**Table of band gap and formation energy for crystals of space group R-3 that contain oxygen**

Here we list band gap and formation energy for 9 crystals of space group R-3 that contain oxygen. The calculations used PBEsol and were run in VASP.

| crystal | band gap (eV) | formation energy (eV/atom) |
|---|---|---|
| KTaO3 | 4.506 | -2.72 |
| HfZnO3 | 3.914 | -2.69 |
| CaGeO3 | 3.876 | -2.38 |
| Mg3TeO6 | 3.063 | -2.25 |
| CdSiO3 | 2.402 | -2.11 |
| La2HfPbO6 | 2.338 | -3.02 |
| VInO3 | 2.183 | -1.76 |
| InBiO3 | 1.568 | -1.43 |
| CdFeC2O6 | 0.000 | -1.32 |

Among these crystals, the formation energy of CdFeC2O6 is highest, at -1.32 eV/atom. The formation energy of La2HfPbO6 is lowest, at -3.02 eV/atom. As a rule of thumb, a larger band gap comes with a lower formation energy in this table. Some crystals do not follow it. One exception is CaGeO3. It has a larger band gap than La2HfPbO6 (3.876 eV against 2.338 eV), but its formation energy is higher (-2.38 eV/atom against -3.02 eV/atom).